### Calculated formation energy, volume per atom and density of states near the Fermi level for crystals that contain cadmium

Below are 8 crystals that contain cadmium. For each, formation energy, volume per atom and density of states near the Fermi level were computed with PBE in VASP 6.6.1.

| crystal | structure | formation energy (eV/atom) | volume per atom (Å³) | DOS within 0.2 eV of the Fermi level (states/eV per atom) |
|---|---|---|---|---|
| La2CdCu2 | Cmmm | -0.2754 | 24.7 | 0.926 |
| InCd2N | Cmcm | 0.4377 | 20.8 | 0.269 |
| CdCu3O4 | P3m1 | -0.5157 | 12.9 | 0.994 |
| MgCdW2O6 | R3 | -1.7169 | 11.8 | 0.557 |
| Cd2AgAuSb2 | R3m | -0.0580 | 24.8 | 0.301 |
| CdCu2 | I4/mmm | 0.0553 | 14.9 | 0.295 |
| InCd2P | Cmcm | 0.0693 | 26.1 | 0.241 |
| CdCu3Se2S2 | P3m1 | -0.2205 | 21.3 | 0.751 |

Sort the rows by density of states near the Fermi level, and the formation energy mostly falls. One exception is La2CdCu2. Its density of states near the Fermi level is higher than that of MgCdW2O6, 0.926 states/eV per atom against 0.557 states/eV per atom. Yet its formation energy is higher, -0.2754 eV/atom against -1.7169 eV/atom. The highest density of states near the Fermi level belongs to CdCu3O4 (0.994 states/eV per atom), and the lowest density of states near the Fermi level to InCd2P (0.241 states/eV per atom). Averaged over the 4 crystals that contain copper, the density of states near the Fermi level is 0.742 states/eV per atom. Over all other crystals it is 0.342 states/eV per atom.